# Calculated c-axis Drude plasma energy and Fermi velocity for a set of crystals that contain copper

Below are 16 crystals that contain copper with their c-axis Drude plasma energy and Fermi velocity. The values were calculated with PBEsol, using VASP. Unlike the other columns, the mean atomic mass follows directly from the formula.

```json
[
  {"crystal": "Ga2InCu (P4/mmm)", "c-axis Drude plasma energy (eV)": 10.9, "mean atomic mass (u)": 79, "mean Fermi velocity (×10⁵ m/s)": 12.1},
  {"crystal": "Cu3Au (I4/mmm)", "c-axis Drude plasma energy (eV)": 8.5, "mean atomic mass (u)": 97, "mean Fermi velocity (×10⁵ m/s)": 10.3},
  {"crystal": "TaCu2 (P6/mmm)", "c-axis Drude plasma energy (eV)": 7.4, "mean atomic mass (u)": 103, "mean Fermi velocity (×10⁵ m/s)": 5.2},
  {"crystal": "InNiCu (I4mm)", "c-axis Drude plasma energy (eV)": 7.3, "mean atomic mass (u)": 79, "mean Fermi velocity (×10⁵ m/s)": 7.0},
  {"crystal": "Cu2AgPt (R-3m)", "c-axis Drude plasma energy (eV)": 6.5, "mean atomic mass (u)": 108, "mean Fermi velocity (×10⁵ m/s)": 9.0},
  {"crystal": "Cu2Pd (P-3m1)", "c-axis Drude plasma energy (eV)": 6.4, "mean atomic mass (u)": 78, "mean Fermi velocity (×10⁵ m/s)": 7.2},
  {"crystal": "Cu2Pt (CdI2 type)", "c-axis Drude plasma energy (eV)": 6.3, "mean atomic mass (u)": 107, "mean Fermi velocity (×10⁵ m/s)": 8.4},
  {"crystal": "TiCu2 (P6/mmm)", "c-axis Drude plasma energy (eV)": 6.1, "mean atomic mass (u)": 58, "mean Fermi velocity (×10⁵ m/s)": 4.0},
  {"crystal": "InCuPd2 (P4/mmm)", "c-axis Drude plasma energy (eV)": 6.0, "mean atomic mass (u)": 98, "mean Fermi velocity (×10⁵ m/s)": 6.5},
  {"crystal": "Cu2PtRh (P4/mmm)", "c-axis Drude plasma energy (eV)": 5.9, "mean atomic mass (u)": 106, "mean Fermi velocity (×10⁵ m/s)": 2.6},
  {"crystal": "AlCuPd2 (P4/mmm)", "c-axis Drude plasma energy (eV)": 5.7, "mean atomic mass (u)": 76, "mean Fermi velocity (×10⁵ m/s)": 7.1},
  {"crystal": "AlCuRh2 (P4/mmm)", "c-axis Drude plasma energy (eV)": 5.1, "mean atomic mass (u)": 74, "mean Fermi velocity (×10⁵ m/s)": 2.8},
  {"crystal": "AlCu2Pt (R-3m)", "c-axis Drude plasma energy (eV)": 4.4, "mean atomic mass (u)": 87, "mean Fermi velocity (×10⁵ m/s)": 6.3},
  {"crystal": "TiCuRu2 (R3m)", "c-axis Drude plasma energy (eV)": 3.6, "mean atomic mass (u)": 78, "mean Fermi velocity (×10⁵ m/s)": 2.6},
  {"crystal": "TiCuW2 (R3m)", "c-axis Drude plasma energy (eV)": 3.3, "mean atomic mass (u)": 120, "mean Fermi velocity (×10⁵ m/s)": 2.9},
  {"crystal": "Cu3Ir (I4/mmm)", "c-axis Drude plasma energy (eV)": 2.5, "mean atomic mass (u)": 96, "mean Fermi velocity (×10⁵ m/s)": 2.4}
]
```

Crystals with a higher Fermi velocity mostly have a higher c-axis Drude plasma energy as well, though not without exceptions. An exception is Cu2Pt: its Fermi velocity is higher than that of TaCu2 (8.4 ×10⁵ m/s against 5.2 ×10⁵ m/s), yet its c-axis Drude plasma energy is lower (6.3 eV against 7.4 eV). The c-axis Drude plasma energy is highest for Ga2InCu (10.9 eV) and lowest for Cu3Ir (2.5 eV).